**A table of density of states near the Fermi level and formation energy for crystals of space group C2/m**

For 10 crystals of space group C2/m, the density of states near the Fermi level and formation energy were computed with PBEsol. The program used was GPAW 26.7.0. The table summarises the results. We should point out that the mean atomic mass is simply obtained from the formula and was not calculated.

```json
[
  {"crystal": "WMoB8", "DOS within 0.2 eV of the Fermi level (states/eV per atom)": 0.09, "formation energy (eV/atom)": -0.19, "mean atomic mass (u)": 36.6},
  {"crystal": "NaLiGa8", "DOS within 0.2 eV of the Fermi level (states/eV per atom)": 0.21, "formation energy (eV/atom)": -0.14, "mean atomic mass (u)": 58.8},
  {"crystal": "ZnFeB8", "DOS within 0.2 eV of the Fermi level (states/eV per atom)": 0.26, "formation energy (eV/atom)": 0.24, "mean atomic mass (u)": 20.8},
  {"crystal": "Al3Ag", "DOS within 0.2 eV of the Fermi level (states/eV per atom)": 0.32, "formation energy (eV/atom)": -0.04, "mean atomic mass (u)": 47.2},
  {"crystal": "Al4Ag", "DOS within 0.2 eV of the Fermi level (states/eV per atom)": 0.35, "formation energy (eV/atom)": -0.02, "mean atomic mass (u)": 43.2},
  {"crystal": "LiNiAgTe2", "DOS within 0.2 eV of the Fermi level (states/eV per atom)": 0.57, "formation energy (eV/atom)": -0.01, "mean atomic mass (u)": 85.7},
  {"crystal": "Hg3Os4Si3", "DOS within 0.2 eV of the Fermi level (states/eV per atom)": 0.60, "formation energy (eV/atom)": 0.15, "mean atomic mass (u)": 144.7},
  {"crystal": "KSrFe4As4", "DOS within 0.2 eV of the Fermi level (states/eV per atom)": 0.81, "formation energy (eV/atom)": -0.42, "mean atomic mass (u)": 65.0},
  {"crystal": "Cu2PtRh", "DOS within 0.2 eV of the Fermi level (states/eV per atom)": 0.98, "formation energy (eV/atom)": -0.04, "mean atomic mass (u)": 106.3},
  {"crystal": "NiPd", "DOS within 0.2 eV of the Fermi level (states/eV per atom)": 1.52, "formation energy (eV/atom)": 0.04, "mean atomic mass (u)": 82.6}
]
```

We find no clear connection between density of states near the Fermi level and formation energy among these crystals.